## Calculated density of states near the Fermi level and density of crystals that contain hafnium

The table below lists the density of states near the Fermi level and density of 18 crystals that contain hafnium, calculated with r2SCAN in VASP.

| crystal | structure | DOS within 0.2 eV of the Fermi level (states/eV per atom) | density (g/cm³) |
|---|---|---|---|
| Hf3P4 | C2/m | 0.157 | 7.7 |
| Hf2TiC2N | P3m1 | 0.198 | 10.7 |
| Hf3BN2 | Immm | 0.203 | 13.0 |
| Hf3InN4 | Pm-3m | 0.294 | 12.3 |
| HfN | rock salt | 0.296 | 13.9 |
| Zr2Hf3N5 | R-3m | 0.319 | 11.2 |
| HfNb4C2N3 | R3m | 0.320 | 9.2 |
| Hf4CrN5 | I4/m | 0.327 | 12.4 |
| Hf2TiCN2 | P-3m1 | 0.330 | 11.0 |
| Hf2TiMoC4 | C2/m | 0.334 | 10.1 |
| ZrHf2Ti2N5 | Imm2 | 0.381 | 9.3 |
| HfWMo2N4 | P2/m | 0.424 | 12.2 |
| Hf2Si3Ge3C2 | R3m | 0.445 | 6.4 |
| HfCoNiSi2 | P4/nmm | 0.474 | 8.9 |
| HfAg | P4/nmm | 0.521 | 12.4 |
| HfWC2 | Pmm2 | 0.669 | 13.8 |
| ZrHf2PC | R3m | 0.741 | 9.5 |
| HfCo3 | Cu3Au type | 0.965 | 11.7 |

The density of states near the Fermi level does not appear to follow the density in any consistent way across this set of crystals.